For 7 films that contain copper, the surface energy and work function are given in the following table. The values were obtained from calculations with PBEsol in SIESTA 5.4.2.

```
crystal	crystal structure	film	surface energy (J/m²)	work function (eV)
TlCu2Se2(101)	I4/mmm	3.7 Å	0.527	5.1
NiCu(110)	P4/mmm	5.2 Å	2.709	4.7
NiCu3Ag2(100)	C2/m	8.0 Å	1.729	4.3
FeNiCu(11-20)	P3m1	6.2 Å	2.812	4.1
AlCu(010)	P2_1/m	8.1 Å	1.762	4.0
CuAuSn8(010)	C222	17.4 Å	0.559	3.9
TaCu(11-20)	R-3m	8.3 Å	2.413	3.5
```

If the work function and the surface energy of the crystals are compared, no clear pattern is found. Of all crystals in the table, TlCu2Se2(101) has the largest work function, 5.1 eV, while TaCu(11-20) has the smallest work function, 3.5 eV.